### Defect formation energy, maximum shift of a host atom and outward shift of the neighbours for a set of point defects in crystals that contain nickel

Listed here are defect formation energy, maximum shift of a host atom and outward shift of the neighbours for 11 point defects in crystals that contain nickel. They were obtained from calculations with VASP 6.6.1 at the PBEsol level.

```
crystal      crystal structure                                                                        defect  defect formation energy (eV)  max. shift of a host atom (Å)  mean outward shift of neighbours (Å)
Ni3PtSi4                    R3                                           Si-on-Pt antisite, cell of 32 atoms                         2.670                          0.255                                  0.03
NiSe                       R3m                                           Se-on-Ni antisite, cell of 30 atoms                         1.767                          0.245                                  0.14
YNi2B2C                 I4/mmm                                                   B vacancy, cell of 29 atoms                         2.275                          0.232                                 -0.23
CoNiSi4                 P4/mmm                                                  Co vacancy, cell of 23 atoms                         3.245                          0.215                                 -0.02
Na2NiO2                  P-3m1                                                   O vacancy, cell of 34 atoms                         2.266                          0.196                                  0.00
NiAs                 NiAs type                                           As-on-Ni antisite, cell of 32 atoms                         2.831                          0.146                                  0.11
Co3NiSi8                  Cmmm                             Si-on-Co antisite (site 2 of 2), cell of 24 atoms                         3.031                          0.129                                  0.13
Hf4Ni4Si3Pb              P-43m                             Ni-on-Hf antisite (site 2 of 2), cell of 24 atoms                         3.944                          0.122                                 -0.02
Ni4CuAgSn2                R-3m                                                  Cu vacancy, cell of 31 atoms                         1.106                          0.036                                  0.02
BeNi                    P4/mmm  Be-on-Ni antisite, −0.8% biaxial strain in the (001) plane, cell of 32 atoms                         0.089                          0.032                                  0.01
CoNi3Pd4                  R-3m                                           Ni-on-Co antisite, cell of 32 atoms                        -0.180                          0.016                                  0.01
```

The outward shift of the neighbours and the defect formation energy show no consistent trend with respect to each other here. Of the crystals listed, the Se-on-Ni antisite in NiSe has the largest outward shift of the neighbours, at 0.14 Å, and the B vacancy in YNi2B2C the smallest, at -0.23 Å. The defects are neutral. Their energies refer to atoms exchanged with the pure elements.